Computed band gaps of selected crystals of space group P-3m1

The following band gaps of 7 crystals of space group P-3m1 come from calculations I ran in VASP with vdW-DF-cx. The crystal structures were relaxed beforehand with PBE+D3(BJ). I did not calculate the mean atomic mass. It follows from the chemical formula.

| crystal | mean atomic mass (u) | band gap (eV) |
|---|---|---|
| ZrTiSe2S2 | 60.19 | 0.000 |
| ZrSnSe2S2 | 72.00 | 0.311 |
| In2SeS | 85.17 | 0.482 |
| TiSnS4 | 49.14 | 0.220 |
| In2S3 | 65.16 | 0.439 |
| In2Cd2O5 | 59.38 | 0.399 |
| LaIBr | 115.24 | 0.000 |

The band gap and the mean atomic mass do not follow each other in any clear way here. The 3 crystals that contain indium have a mean band gap of 0.440 eV, against 0.133 eV for the others.